For 13 crystals of space group R3m, the effective hole mass, effective electron mass and minimum direct gap shown below come from calculations with r2SCAN+D3(BJ), run in VASP. Before these calculations, the crystal structures had been relaxed with PBE+D3(BJ).

| crystal | hole mass (mₑ) | electron mass (mₑ) | minimum direct gap (eV) |
|---|---|---|---|
| SnPbSbP | 0.27 | 0.350 | 0.99 |
| Bi2Sb2Se3S3 | 0.34 | 0.213 | 0.51 |
| Cd2PbI6 | 1.25 | 0.454 | 2.70 |
| BiSbTeSe2 | 0.13 | 0.146 | 0.57 |
| ZnSiN2 | 0.67 | 0.246 | 1.08 |
| InBiTeSe2 | 0.47 | 0.205 | 1.25 |
| Zn2AsI | 0.18 | 0.146 | 0.79 |
| Hg2PbI6 | 0.90 | 0.497 | 1.63 |
| In4Se3S | 0.18 | 0.102 | 0.62 |
| GaInS2 | 0.36 | 0.187 | 1.37 |
| Ga3P3H2 | 0.33 | 0.214 | 1.78 |
| In8TeSe6S | 0.21 | 0.115 | 0.72 |
| BiSb3S6 | 0.30 | 0.219 | 0.45 |

Cd2PbI6 tops the list for minimum direct gap with 2.70 eV, while BiSb3S6 comes last with 0.45 eV. Where the effective hole mass is larger, the minimum direct gap is mostly larger too. Not every pair fits. With an effective hole mass of 0.34 mₑ, Bi2Sb2Se3S3 is ahead of Zn2AsI at 0.18 mₑ, but its minimum direct gap of 0.51 eV is smaller than the 0.79 eV of Zn2AsI. Calculations of this kind cannot tell whether all of these crystals can actually be made, and some of them exist only on paper.